My calculations with MACE-MPA-0 in MACE 0.3.16 gave the formation energy, volume per atom and density of the 7 crystals that contain titanium shown in the table.

| crystal | formation energy (eV/atom) | volume per atom (Å³) | density (g/cm³) |
|---|---|---|---|
| ZrHf2TiO8 (I-42m) | −3.51 | 11.2 | 7.69 |
| Ca2TiSnO6 (I4/m) | −2.81 | 12.2 | 4.65 |
| TiSnO4 (I-4m2) | −2.44 | 13.0 | 4.89 |
| Hf3TiNi4Si4 (P-43m) | −0.76 | 15.6 | 8.26 |
| Ti3TaSi8 (C222) | −0.53 | 14.2 | 5.36 |
| TiIrRuW (P4mm) | −0.22 | 15.0 | 14.53 |
| Ti7V (P-6m2) | 0.05 | 16.8 | 4.76 |

The volume per atom ranges from 11.2 Å³ for ZrHf2TiO8 to 16.8 Å³ for Ti7V. When I compared the formation energy with the volume per atom, a higher formation energy was most of the time linked to a larger volume per atom. For Ti3TaSi8 and Hf3TiNi4Si4, the relation is reversed. The formation energy of Ti3TaSi8 is higher (−0.53 eV/atom against −0.76 eV/atom), but its volume per atom is smaller (14.2 Å³ against 15.6 Å³). Averaged over the 3 crystals that contain oxygen, the volume per atom is 12.1 Å³. For the remaining crystals the average is 15.4 Å³.